# Maximum atomic spin moment and gap between filled and empty levels for a set of point defects in crystals that contain iron

The table below lists the maximum atomic spin moment and gap between filled and empty levels of 11 point defects in crystals that contain iron, all calculated with LDA in CP2K. These calculations start from structures relaxed with PBEsol, not with the method used for the properties themselves.

```
crystal    crystal structure                              defect  max. spin moment of an atom (μB)  gap between filled and empty levels (eV)
FeBO3                   R-3c  B-on-Fe antisite, cell of 40 atoms                             4.018                                     0.787
AlFeAs2O6                R3m    O interstitial, cell of 41 atoms                             4.108                                     0.692
La3FeO6               Cmc2_1                             4.17% N                             3.896                                     0.466
Fe3PO7                   R3m                             14.3% F                             4.046                                     0.168
AlFeBi2O6                 R3          Ge-doped, cell of 40 atoms                             4.064                                     0.149
La2AlFeO6                R-3        La vacancy, cell of 39 atoms                             4.036                                     0.081
Ga3Fe               P4_2/mnm                              25% Mn                             1.044                                     0.000
FePO3                    R3m         P vacancy, cell of 39 atoms                             3.921                                     0.000
FeSbO3                   R3m        Sb vacancy, cell of 29 atoms                             3.841                                     0.000
ScFeBi2O6                 R3          Cd-doped, cell of 30 atoms                             4.056                                     0.000
LaFeBi2O6                 R3          Pb-doped, cell of 40 atoms                             4.081                                     0.000
```

The maximum atomic spin moment ranges from 1.044 μB for Ga3Fe with 25% Mn to 4.108 μB for the O interstitial in AlFeAs2O6. No clear trend links the maximum atomic spin moment to the gap between filled and empty levels among the entries listed. La3FeO6 with 4.17% N and the P vacancy in FePO3 have nearly the same maximum atomic spin moment (3.896 μB and 3.921 μB), but clearly different values of gap between filled and empty levels, 0.466 eV and 0.000 eV.